Point defects in crystals that contain tin: maximum shift of a host atom and defect formation energy

For 13 point defects in crystals that contain tin, the maximum shift of a host atom and defect formation energy were calculated with PBE. The calculations were done in Quantum ESPRESSO 7.5. The table shows the results.

```
crystal,crystal structure,defect,max. shift of a host atom (Å),defect formation energy (eV)
HfSn3O8,Cmmm,"Hf-on-Sn antisite (site 1 of 2), cell of 24 atoms",0.013,-5.5
GeSn,zinc blende,"F interstitial, cell of 33 atoms",0.025,-2.0
Au5Sn,R32,"Au-on-Sn antisite, cell of 24 atoms",0.044,0.1
PtSn,NiAs type,"Pt vacancy, cell of 31 atoms",0.081,0.2
BaSnO3,cubic perovskite,"Sn vacancy, cell of 39 atoms",0.131,9.7
SnPb2TeS2,P3m1,"S-on-Sn antisite, cell of 24 atoms",0.216,1.8
LiRuSn4,I4/mcm,"Li-on-Sn antisite, cell of 24 atoms",0.217,0.4
LiScSn,half-Heusler,"Sn vacancy, cell of 23 atoms",0.254,3.4
Si3GeSn2C4,Cm,"Ge-on-Si antisite (site 2 of 3), cell of 30 atoms",0.282,1.0
ZnSnAs2,P3m1,"Sn vacancy, cell of 35 atoms",0.341,2.6
SnS2,Fd-3m,"S vacancy, cell of 23 atoms",0.451,1.3
Rb2Sn2O3,R-3m,"Sn vacancy, cell of 27 atoms",0.475,3.6
SnO2,P4_2/mnm,"O interstitial, cell of 25 atoms",0.730,4.9
```

Crystals with a larger maximum shift of a host atom tend to have a higher defect formation energy as well. This is a general trend and not a strict rule. One exception can be seen when the S vacancy in SnS2 is compared with the Sn vacancy in BaSnO3. The S vacancy in SnS2 has the larger maximum shift of a host atom, 0.451 Å against 0.131 Å. But its defect formation energy is lower, 1.3 eV against 9.7 eV. The largest maximum shift of a host atom in the table belongs to the O interstitial in SnO2 (0.730 Å). The smallest maximum shift of a host atom belongs to the Hf-on-Sn antisite in HfSn3O8 (0.013 Å). The defects are neutral. Their energies are for atoms exchanged with the pure elements.